## Crystals of three elements compared by volume per atom and Debye temperature

For 15 crystals of three elements, the volume per atom and Debye temperature given here were computed with SevenNet-0, using SevenNet 0.13.0.

| crystal | structure | volume per atom (Å³) | elastic Debye temperature (K) |
|---|---|---|---|
| CaMnS2 | R3m | 26.56 | 248.4 |
| HfGeO4 | P2_1 | 25.62 | 265.9 |
| Ga2GeS | I-42d | 22.88 | 161.7 |
| LaLu3S4 | Pm-3m | 20.98 | 234.8 |
| PtIrGe2 | Pmn2_1 | 16.33 | 189.5 |
| HfTiSi4 | P2/c | 15.12 | 394.7 |
| Cd4HgO5 | I4/m | 13.95 | 287.6 |
| NiCu2Sn | Amm2 | 13.81 | 245.1 |
| TiVSi4 | F222 | 13.49 | 518.8 |
| NiPtRu2 | P3m1 | 13.48 | 303.7 |
| NbCo2Ru | P4/mmm | 13.02 | 339.6 |
| TaNb3N4 | P-6m2 | 10.89 | 453.6 |
| ZrGe2O6 | P-31m | 10.82 | 631.0 |
| Mg3Zn2O5 | C2/m | 9.85 | 620.1 |
| BSbO4 | I4_1/amd | 9.42 | 692.2 |

No crystal here exceeds CaMnS2 in volume per atom, and none falls below BSbO4, whose value of 9.42 Å³ compares with 26.56 Å³ for CaMnS2. There is a broad tendency for the volume per atom to move opposite to the Debye temperature, so that a higher Debye temperature mostly comes with a smaller volume per atom. Not every pair follows it, however. For CaMnS2 the Debye temperature is 248.4 K and for PtIrGe2 it is 189.5 K, so CaMnS2 has the higher Debye temperature, but its volume per atom of 26.56 Å³ is larger than the 16.33 Å³ found for PtIrGe2. The crystals CaMnS2 and NiCu2Sn have nearly the same Debye temperature, 248.4 K and 245.1 K, but their volume per atom differs clearly, at 26.56 Å³ and 13.81 Å³.